Rigid-ion Morse calculations with LAMMPS 22 Jul 2025 were performed for 6 crystals that contain oxygen, and the resulting Young's modulus, elastic constant C11 and density are given in the table.

| crystal | Young's modulus (GPa) | C11 (GPa) | density (g/cm³) |
|---|---|---|---|
| SnO2 (P4_2/mnm) | 296.17 | 302.2 | 6.971 |
| Ba4ZrSn3O12 (Im-3m) | 237.63 | 289.2 | 6.938 |
| ZnGeO3 (R-3) | 229.97 | 388.3 | 6.351 |
| BaSiO3 (cubic perovskite) | 204.35 | 219.6 | 6.249 |
| ZnSnO3 (R-3) | 155.13 | 289.8 | 6.869 |
| Ba2TiO4 (I4/mmm) | 117.41 | 149.3 | 5.990 |

With 6.971 g/cm³, the density of SnO2 is the highest in the set. The lowest density, 5.990 g/cm³, is calculated for Ba2TiO4. As a general tendency, crystals whose density is higher also have a higher Young's modulus. An exception is provided by ZnSnO3 and ZnGeO3: ZnSnO3 has the higher density (6.869 g/cm³ against 6.351 g/cm³), yet its Young's modulus is lower (155.13 GPa against 229.97 GPa). The mean density is 6.926 g/cm³ for the 3 members that contain tin and 6.197 g/cm³ for the remainder of the set.